## Density of states near the Fermi level and work function for a set of films with (010) faces

This table gives the density of states near the Fermi level and work function of 14 films with (010) faces. The figures were calculated, using PBE within CP2K 2026.2. We take the structures as relaxed with PBEsol, a separate method from the one behind the tabulated values.

```
crystal           crystal structure                    film  DOS within 0.2 eV of the Fermi level (states/eV per atom)  work function (eV)
HfTiSi4(010)                   Amm2                   5.4 Å                                                       0.77                 4.6
SiGe3SnPb2C(010)               Amm2                  16.6 Å                                                       0.29                 4.3
WMo3Si8(010)                   Immm                  11.7 Å                                                       0.33                 4.5
Zr4CN(010)                     Cmmm                  15.3 Å                                                       0.68                 3.1
NbWO4(010)                     Cmmm                   3.5 Å                                                       0.63                 5.2
HfTiW2O8(010)                  Cmmm                  10.3 Å                                                       0.52                 4.6
Cs2Rb(010)                     Fmmm                  18.9 Å                                                       0.99                 2.1
ZnAl4Ag2Pd(010)                Amm2                   4.5 Å                                                       0.50                 4.3
Pt2SiGe(010)                 P2_1/m                   5.5 Å                                                       0.46                 4.7
TiTaAl4(010)                   Amm2                   3.9 Å                                                       0.67                 4.2
Ti2NiPtSi2(010)              P2_1/m                   7.4 Å                                                       0.83                 4.5
ScZrPt3Si2(010)                   –  9 Å, Zr at the surface                                                       0.35                 4.1
NiPtGe2(010)                 P2_1/c                   8.9 Å                                                       0.41                 4.7
TaWSi4(010)                    Cmmm                  15.9 Å                                                       0.33                 4.4
```

For the density of states near the Fermi level, the extremes are Cs2Rb(010) (0.99 states/eV per atom) and SiGe3SnPb2C(010) (0.29 states/eV per atom), the former being the highest and the latter the lowest. Across the table, the density of states near the Fermi level does not follow the work function in any clear way. Averaged over the 3 crystals that contain germanium, the density of states near the Fermi level is 0.39 states/eV per atom. For the remaining crystals it is 0.60 states/eV per atom.